For 13 crystals of space group C2/m, the mean nearest-neighbour distance, density and formation energy given here were computed with PBE, using GPAW. The mean atomic mass needs no calculation of this kind, since it is fixed by the formula of each crystal.

| crystal | mean atomic mass (u) | mean nearest-neighbour distance (Å) | density (g/cm³) | formation energy (eV/atom) |
|---|---|---|---|---|
| Ge3Sn2 | 91.06 | 2.584 | 5.3 | 0.03 |
| Ge5Sn | 80.31 | 2.523 | 5.2 | 0.03 |
| NiPdTe4 | 112.59 | 2.622 | 7.7 | −0.28 |
| TaMoAs3 | 100.33 | 2.561 | 9.1 | −0.33 |
| CoNiRu2Si8 | 45.37 | 2.335 | 5.3 | −0.35 |
| Ti4TaAlGa4 | 67.83 | 2.801 | 7.0 | −0.39 |
| Ti2WSnS8 | 54.56 | 2.438 | 4.2 | −0.85 |
| TaNb3C2N2 | 63.96 | 2.199 | 9.6 | −0.85 |
| SiGe3O8 | 31.16 | 1.847 | 5.5 | −1.82 |
| Na3HF2 | 18.00 | 2.349 | 2.3 | −1.87 |
| CsRbLi4Cl6 | 38.24 | 2.587 | 2.6 | −1.90 |
| MgGeO3 | 28.99 | 1.876 | 4.4 | −2.00 |
| LaTaSn2O6 | 65.33 | 2.098 | 6.8 | −2.26 |

A mean formation energy of −2.03 eV/atom is found for the 3 crystals that contain oxygen, compared with −0.68 eV/atom for all other entries. As a rule, though with exceptions, a crystal whose mean atomic mass is higher also has a higher formation energy. Among the crystals that break the pattern are LaTaSn2O6 and SiGe3O8, where a higher mean atomic mass for LaTaSn2O6 (65.33 u against 31.16 u) goes with a lower formation energy (−2.26 eV/atom against −1.82 eV/atom).